The density of states near the Fermi level, distance to the site's neighbours and change in volume per atom of point defects in crystals that contain aluminium

Below are the density of states near the Fermi level, distance to the site's neighbours and change in volume per atom of 7 point defects in crystals that contain aluminium. All values come from calculations with r2SCAN+SOC in the unnamed code.

| crystal | crystal structure | defect | DOS within 0.4 eV of the Fermi level (states/eV per atom) | mean distance to neighbours (Å) | change in volume (%) |
|---|---|---|---|---|---|
| Al | fcc | Sb-doped, cell of 36 atoms | 0.36 | 2.9297 | 2.092 |
| TiAl3 | I4/mmm | 8.33% Hg | 0.41 | 2.8442 | 1.938 |
| Ti4AlRu5 | P4/mmm | 5% Hf | 0.26 | 2.8565 | 0.707 |
| Nb2AlMo2C3 | P6_3/mmc | 16.7% Cd | 0.42 | 3.0382 | 0.643 |
| AlPd | P2_13 | Zn-doped, cell of 32 atoms | 0.29 | 2.6335 | 0.012 |
| TaAl3 | I4/mmm | V-doped, cell of 36 atoms | 0.17 | 2.7792 | -0.750 |
| Ti2AlC | P6_3/mmc | V-doped, cell of 32 atoms | 0.37 | 2.0298 | -1.007 |

As a tendency, a larger distance to the site's neighbours goes with a larger change in volume per atom. A few crystals may depart from it. Compare Nb2AlMo2C3 with 16.7% Cd with TiAl3 with 8.33% Hg: the distance to the site's neighbours is larger for Nb2AlMo2C3 with 16.7% Cd (3.0382 Å) than for TiAl3 with 8.33% Hg (2.8442 Å), while the change in volume per atom of Nb2AlMo2C3 with 16.7% Cd (0.643 %) is smaller than that of TiAl3 with 8.33% Hg (1.938 %). This is an exception to the tendency. With 2.092 %, the change in volume per atom of Sb-doped Al is the largest in the table. The change in volume per atom of V-doped Ti2AlC, -1.007 %, is the smallest.